The numbers below are calculated, not measured. They give ionisation energy and band gap for 18 films that contain calcium, from PBEsol runs in Quantum ESPRESSO.

| crystal | crystal structure | film | ionisation energy (eV) | band gap (eV) |
|---|---|---|---|---|
| CaLiAlF6(11-20) | P312 | 7.5 Å | 8.501 | 6.30 |
| CaCdF4(100) | C2/m | 18.7 Å | 8.056 | 4.29 |
| CaF2(010) | – | 7 Å, F at the surface | 7.874 | 6.64 |
| CaCdS2O8(010) | Amm2 | 6.9 Å | 7.605 | 3.86 |
| CaSeO4(001) | I4_1/a | 5.8 Å | 7.562 | 3.66 |
| CaCl2(111) | fluorite | 11.5 Å | 7.302 | 5.02 |
| Ba2CaMoO6(110) | Fm-3m | 8.9 Å | 5.180 | 1.92 |
| Rb2CaHfSe4(010) | C2/m | 4.0 Å | 5.063 | 2.49 |
| CaLaAlO4(100) | I4mm | 7.4 Å | 4.619 | 3.13 |
| CaMg2Bi2(11-20) | P-3m1 | 4.7 Å | 4.537 | 1.22 |
| BaCaS2(11-20) | R-3m | 4.2 Å | 4.470 | 2.78 |
| CaAl2Si2(11-20) | P-3m1 | 8.3 Å | 3.919 | 0.35 |
| Ca2SbCl(11-20) | P3m1 | 6.9 Å | 3.892 | 1.02 |
| SrCa3O4(010) | C2/m | 8.6 Å | 3.419 | 1.97 |
| SrCaPCl(110) | P4/mmm | 9.1 Å | 3.388 | 0.68 |
| BaCa2As2(100) | Cmc2_1 | 9.3 Å | 3.098 | 0.45 |
| Ca3BN3(110) | P4/mmm | 5.0 Å | 2.915 | 0.92 |
| CaH2(110) | fluorite | 11.4 Å | 2.875 | 0.53 |

Band gap and ionisation energy tend to go together. Where the band gap is larger, the ionisation energy is usually higher too. Ca3BN3(110) and CaAl2Si2(11-20) go against this. Ca3BN3(110) has the larger band gap of the two (0.92 eV against 0.35 eV), but its ionisation energy is lower: 2.915 eV against 3.919 eV. The 3 crystals that contain fluorine have a mean ionisation energy of 8.144 eV. The others average 4.656 eV.